For 8 crystals of two elements, the volumes per atom given below were obtained from MACE-MPA-0 calculations performed with MACE 0.3.16. The mean atomic mass is not a calculated quantity but follows directly from the chemical formula.

```
crystal  structure  volume per atom (Å³)  mean atomic mass (u)
Ni4N         Pm-3m                  10.0                    50
MnCo          R-3m                  10.7                    57
Co3Cu       I4/mmm                  11.2                    60
As2O3        P-3m1                  11.8                    40
RhIr3         C2/m                  14.3                   170
InCo          R-3m                  16.3                    87
Nb3Au        Pm-3n                  17.8                   119
TiTa3        Fm-3m                  17.9                   148
```

For most of the crystals, a larger volume per atom goes together with a higher mean atomic mass. One departure from the trend involves As2O3 and MnCo: As2O3 has the larger volume per atom of the two (11.8 Å³ versus 10.7 Å³) but the lower mean atomic mass (40 u versus 57 u). The largest volume per atom in the table is that of TiTa3, at 17.9 Å³, whereas Ni4N, at 10.0 Å³, has the smallest.